Net spin moment per atom, degree of spin polarisation near the Fermi level and elastic constant C44 for crystals with the Heusler structure

This table holds net spin moment per atom, degree of spin polarisation near the Fermi level and elastic constant C44 of 16 crystals with the Heusler structure. None of it is measured. I calculated everything with PBEsol in VASP.

```
crystal  net moment per atom (μB)  degree of spin polarisation (%)  C44 (GPa)
TiMnRh2                      1.20                               18        108
MnPd2Sn                      1.03                               20         76
HfVMn2                       0.11                               21         50
CoRu2Sn                      0.67                               23         98
MnNi2Ge                      0.95                               26         92
MnNi2Si                      0.93                               31         81
Ta2CoMo                      0.23                               37         95
VCo2Sn                       0.74                               47        104
Co2NiGe                      0.55                               57        144
ZrGaCo2                      0.25                               61         91
TiTaFe2                      0.20                               63         74
Fe2ReSi                      0.65                               65        109
Fe2CoRh                      2.15                               71        114
Mn2FeCo                      1.74                               76        159
CrGaCo2                      0.75                               95        152
MnFe2Si                      0.75                               98        185
```

The elastic constant C44 ranges from 50 GPa for HfVMn2 to 185 GPa for MnFe2Si. Where the elastic constant C44 is higher, the degree of spin polarisation near the Fermi level is mostly higher as well. TiMnRh2 and TiTaFe2 go against this. TiMnRh2 has the higher elastic constant C44 (108 GPa against 74 GPa), yet its degree of spin polarisation near the Fermi level is lower: 18 % against 63 %. Compare TiMnRh2 and Fe2ReSi: elastic constant C44 108 GPa and 109 GPa, nearly equal. Degree of spin polarisation near the Fermi level 18 % and 65 %, clearly apart.